For 8 crystals of 5 elements, the formation energy, effective electron mass, mean nearest-neighbour distance and band gap given below were obtained from revTPSS calculations performed with VASP.

```
crystal,formation energy (eV/atom),electron mass (mₑ),mean nearest-neighbour distance (Å),band gap (eV)
Ti2PdPtSiGe (Pmm2),-0.738,1.174,2.5297,0.774
Mg4ZrSi2SnN8 (P1),-1.023,0.325,1.8726,2.494
Mg4HfSi2SnN8 (P1),-1.041,0.312,1.8713,2.546
Mg4Si2GeSnN8 (P1),-0.866,0.274,1.8607,2.697
KNaNbBiO6 (F-43m),-1.708,0.249,2.1917,0.636
BaSrZnTeO6 (F-43m),-2.041,0.207,2.1429,1.090
Al2In2SbAsP2 (Pm),-0.217,0.107,2.4857,0.538
Ga6In2SbAsP6 (P1),-0.253,0.081,2.4020,0.748
```

- As a rule, though not without exceptions, crystals whose mean nearest-neighbour distance is larger have a smaller band gap.
- An exception is Ti2PdPtSiGe: its mean nearest-neighbour distance (2.5297 Å) is larger than that of KNaNbBiO6 (2.1917 Å), yet its band gap (0.774 eV) is larger than that of KNaNbBiO6 (0.636 eV).
- The 3 crystals that contain magnesium have a mean band gap of 2.579 eV, compared with 0.757 eV for the remainder.
- Of all entries, Mg4Si2GeSnN8 shows the largest band gap, 2.697 eV, and Al2In2SbAsP2 the smallest, 0.538 eV.